## Electron affinity and minimum direct gap for films that contain phosphorus

The table lists 11 films that contain phosphorus with their electron affinity and minimum direct gap, calculated with optB88-vdW in CP2K 2026.2. The crystal structures had been relaxed beforehand with PBEsol.

| crystal | crystal structure | film | electron affinity (eV) | minimum direct gap (eV) |
|---|---|---|---|---|
| Al2InP3(100) | I-4m2 | 5.9 Å | 5.21 | 0.7 |
| AlGa4As3P2(11-20) | R3m | 5.9 Å | 5.03 | 0.5 |
| Ga2PN(11-20) | R3m | 7.0 Å | 4.55 | 1.0 |
| Al2GaP3(11-20) | P3m1 | 7.7 Å | 4.38 | 1.6 |
| BaZn2P2(101) | I4/mmm | 11.4 Å | 4.36 | 0.5 |
| Ga5As4P(11-20) | R3m | 7.9 Å | 4.14 | 1.3 |
| AlTlAsP(11-20) | P3m1 | 4.1 Å | 4.06 | 1.9 |
| In5SbP4(100) | I-4m2 | 4.3 Å | 3.76 | 1.0 |
| Na4HgP2(11-20) | R-3m | 12.4 Å | 3.27 | 0.5 |
| Sr2ZnAsP(100) | Cmc2_1 | 4.2 Å | 2.80 | 0.2 |
| Mg3P2(0001) | P-3m1 | 13.0 Å | 2.35 | 2.0 |

The minimum direct gap is of no clear help in judging the electron affinity for these crystals. The minimum direct gap of Mg3P2(0001), 2.0 eV, is the largest minimum direct gap in the table. At the other end stands Sr2ZnAsP(100) with 0.2 eV.